# Volume per atom and density of states near the Fermi level of crystals that contain molybdenum

The table lists the volume per atom and density of states near the Fermi level of 10 crystals that contain molybdenum. All values were calculated with PBEsol in VASP.

| crystal | volume per atom (Å³) | DOS within 0.2 eV of the Fermi level (states/eV per atom) |
|---|---|---|
| ZrMoP2 (Imm2) | 15.97 | 0.3 |
| TiNi3Ru3Mo (P4mm) | 12.66 | 0.8 |
| MoB2 (R-3m) | 9.02 | 0.3 |
| TiNb2MoN4 (P2/m) | 10.14 | 0.3 |
| TaV2MoGe2 (P4mm) | 14.61 | 0.8 |
| Mn6CoMo (P-6m2) | 10.95 | 1.3 |
| HfNbW2Mo2 (Imm2) | 17.33 | 0.6 |
| Ag4Mo (I4/m) | 16.52 | 0.6 |
| CrAlMoC (P6_3mc) | 11.97 | 0.7 |
| CoRuMo4 (R-3m) | 15.91 | 1.4 |

The volume per atom and the density of states near the Fermi level show no clear relation in this table. With 15.97 Å³ and 15.91 Å³, ZrMoP2 and CoRuMo4 have almost equal volumes per atom. Their densities of states near the Fermi level, 0.3 states/eV per atom and 1.4 states/eV per atom, are clearly apart. At one end of the volume per atom column stands HfNbW2Mo2 with 17.33 Å³. At the other end stands MoB2 with 9.02 Å³.